For 12 crystals of space group P-6m2 the table gives volume per atom and density. The numbers were calculated with PBE, run in the unnamed code. The formula alone gives the mean atomic mass. It does not depend on the calculations.

| crystal | volume per atom (Å³) | mean atomic mass (u) | density (g/cm³) |
|---|---|---|---|
| SbSeBr3 | 31.9 | 88 | 4.6 |
| ScAl3 | 30.3 | 31 | 1.7 |
| Hf4Al3Cl | 29.2 | 104 | 5.9 |
| NbMoTe4 | 27.9 | 117 | 6.9 |
| Nb2Te | 21.0 | 104 | 8.3 |
| Zr3PdSe4 | 20.3 | 87 | 7.1 |
| Ti3Se | 17.6 | 56 | 5.2 |
| Ga2O3 | 15.3 | 37 | 4.1 |
| KCdCO3F | 14.6 | 33 | 3.7 |
| Ti2InB2 | 13.1 | 46 | 5.9 |
| Ta3N2 | 12.9 | 114 | 14.7 |
| LiSi2B3 | 12.4 | 16 | 2.1 |

A higher mean atomic mass usually comes with a higher density here, with some exceptions. The trend fails for SbSeBr3 and Ti2InB2. SbSeBr3 leads in mean atomic mass, 88 u to 46 u, and yet its density of 4.6 g/cm³ is lower than the 5.9 g/cm³ of Ti2InB2. The volume per atom decides it here. For SbSeBr3 it is 31.9 Å³, for Ti2InB2 only 13.1 Å³. Since density is the mean atomic mass divided by that volume, SbSeBr3 ends up less dense even though its atoms are heavier. The density spans from ScAl3, at 1.7 g/cm³, to Ta3N2, at 14.7 g/cm³.